## Table: formation energy, density and Young's modulus for crystals that contain mercury

This table holds the formation energy, density and Young's modulus for 9 crystals that contain mercury. None of it is measured: the numbers were computed with PET-OMAD-S+D3(BJ), using UPET 0.3.1.

| crystal | structure | formation energy (eV/atom) | density (g/cm³) | Young's modulus (GPa) |
|---|---|---|---|---|
| MgBeHgS3 | P3m1 | −0.86 | 4.611 | 55 |
| Mg2Cd3Hg3S8 | P222 | −0.71 | 5.465 | 43 |
| ZnCd2HgS4 | P3m1 | −0.58 | 5.647 | 48 |
| ZnCdHgS3 | Imm2 | −0.58 | 5.900 | 53 |
| ZnHgSe2 | P3m1 | −0.34 | 7.141 | 50 |
| Zn3Cd2HgTe3Se3 | P31m | −0.30 | 6.332 | 40 |
| ZnCd3HgTe5 | Cm | −0.23 | 6.496 | 38 |
| Zn2CdHg2Te5 | Imm2 | −0.19 | 6.957 | 41 |
| ZnHg2Te3 | Imm2 | −0.13 | 7.578 | 37 |

The formation energy and the Young's modulus mostly move in opposite directions here, with a few crystals out of step. Take ZnHgSe2 (formation energy −0.34 eV/atom, Young's modulus 50 GPa) and Mg2Cd3Hg3S8 (formation energy −0.71 eV/atom, Young's modulus 43 GPa). The first has the higher formation energy, but its Young's modulus is higher, which goes against the trend. Averaged over the 4 crystals that contain tellurium, the Young's modulus is 39 GPa, compared with 50 GPa for the remaining ones. The highest Young's modulus belongs to MgBeHgS3, with 55 GPa, and the lowest Young's modulus to ZnHg2Te3, with 37 GPa.